**Crystals that contain aluminium: effective hole mass, effective electron mass and band gap**

For 8 crystals that contain aluminium, effective hole mass, effective electron mass and band gap were calculated with MS2 using VASP. The results are given below. The geometries were taken from a previous relaxation with PBE. Mean atomic masses are derived from the formulas, not from the calculations.

```
crystal            hole mass (mₑ)  mean atomic mass (u)  electron mass (mₑ)  band gap (eV)
Sc2AlBiO6 (R3)              2.472                 42.19                0.87           2.63
Al7GaN8 (P3m1)              0.756                 23.17                0.31           3.55
Lu4AlGa3O12 (R3)            1.892                 56.40                0.33           3.46
Al7BN8 (P3m1)               0.860                 19.48                0.33           4.30
YAl7N8 (P3m1)               1.126                 24.36                0.46           2.80
AlGaIn2As2P2 (P1)           0.165                 67.27                0.08           0.79
ScAlIn2N4 (P4mm)            0.645                 44.70                0.14           0.58
BeAl2O4 (Pnma)              1.111                 18.14                0.40           6.59
```

BeAl2O4 has the largest band gap, at 6.59 eV. ScAlIn2N4 has the smallest, at 0.58 eV. Crystals with a larger band gap tend to have a lower mean atomic mass. Compared with Sc2AlBiO6, Lu4AlGa3O12 has a larger band gap (3.46 eV against 2.63 eV) but a higher mean atomic mass (56.40 u against 42.19 u), contrary to the tendency.